**Transverse speed of sound, mean nearest-neighbour distance, Poisson's ratio and bulk modulus for a set of crystals that contain silicon**

The table below lists the transverse speed of sound, mean nearest-neighbour distance, Poisson's ratio and bulk modulus of 10 crystals that contain silicon, all calculated with SevenNet-l3i5 in SevenNet.

```
crystal	transverse speed of sound (km/s)	mean nearest-neighbour distance (Å)	Poisson's ratio	bulk modulus (GPa)
Mg4Si2GeSnO12 (P1)	3.2	1.78	0.307	86.1
SnSiO4 (F-43m)	2.9	1.67	0.400	98.3
In4Si2GeSnO14 (Cm)	2.9	1.81	0.322	112.0
Si6SnC5 (P31m)	4.3	1.85	0.249	114.2
Si5SnPbC5 (P3m1)	3.2	1.99	0.306	122.2
ScGaSiGeO7 (P1)	3.6	1.76	0.321	136.0
Ni3PtSi3Ge (Pm)	2.4	2.34	0.361	156.1
MnSi (CsCl type)	3.2	2.44	0.328	162.9
CoNi2IrSi4 (Pm)	2.4	2.31	0.386	181.5
TaNbIr4Mo2Si4 (Pm)	2.2	2.47	0.376	225.4
```

- At one end of the range stands Si6SnC5, with a transverse speed of sound of 4.3 km/s, and at the other TaNbIr4Mo2Si4, with 2.2 km/s.
- Crystals with a higher Poisson's ratio tend to have a lower transverse speed of sound.
- Among the departures from this tendency is SnSiO4. Its Poisson's ratio of 0.400 exceeds the 0.361 of Ni3PtSi3Ge, whereas its transverse speed of sound (2.9 km/s) is higher than the 2.4 km/s found for Ni3PtSi3Ge.
- A second exception concerns ScGaSiGeO7 and Si5SnPbC5. Although ScGaSiGeO7 has the higher Poisson's ratio (0.321 against 0.306), its transverse speed of sound is higher than that of Si5SnPbC5 (3.6 km/s against 3.2 km/s).
- If we separate the 5 crystals that contain tin from the rest, their mean transverse speed of sound is 3.3 km/s, against 2.8 km/s for the others.